Results for indium vacancies: outward shift of the neighbours and maximum shift of a host atom

Using PBE in Quantum ESPRESSO 7.5, we obtain the outward shift of the neighbours and maximum shift of a host atom of 11 indium vacancies. The table below lists the results.

| crystal | crystal structure | defect | mean outward shift of neighbours (Å) | max. shift of a host atom (Å) |
|---|---|---|---|---|
| ScInN2 | Amm2 | In vacancy (site 3 of 3), cell of 23 atoms | 0.11 | 0.13 |
| InCuSe2 | I-42d | In vacancy, cell of 31 atoms | −0.15 | 0.17 |
| Al2InN3 | Cm | In vacancy (site 2 of 2), cell of 35 atoms | 0.11 | 0.18 |
| GaInO3 | R-3 | In vacancy, cell of 39 atoms | 0.14 | 0.20 |
| GaIn3N4 | P3m1 | In vacancy (site 1 of 3), cell of 31 atoms | 0.17 | 0.20 |
| InN | zinc blende | In vacancy, cell of 31 atoms | 0.26 | 0.26 |
| In3As2P | P3m1 | In vacancy (next to 1 As and 3 P), cell of 23 atoms | −0.18 | 0.37 |
| AlGa2InO6 | R3 | In vacancy, cell of 39 atoms | 0.11 | 0.38 |
| AlInP2 | R3m | In vacancy, cell of 27 atoms | −0.24 | 0.39 |
| In2PN | R3m | In vacancy (next to 4 P), cell of 31 atoms | −0.41 | 0.48 |
| In4PN3 | P-43m | In vacancy, cell of 31 atoms | 0.15 | 0.67 |

The maximum shift of a host atom ranges from 0.13 Å for the In vacancy in ScInN2 to 0.67 Å for the In vacancy in In4PN3. We find no clear connection between the maximum shift of a host atom and the outward shift of the neighbours of these crystals. The mean maximum shift of a host atom is 0.48 Å among the 4 crystals that contain phosphorus and 0.22 Å among the others.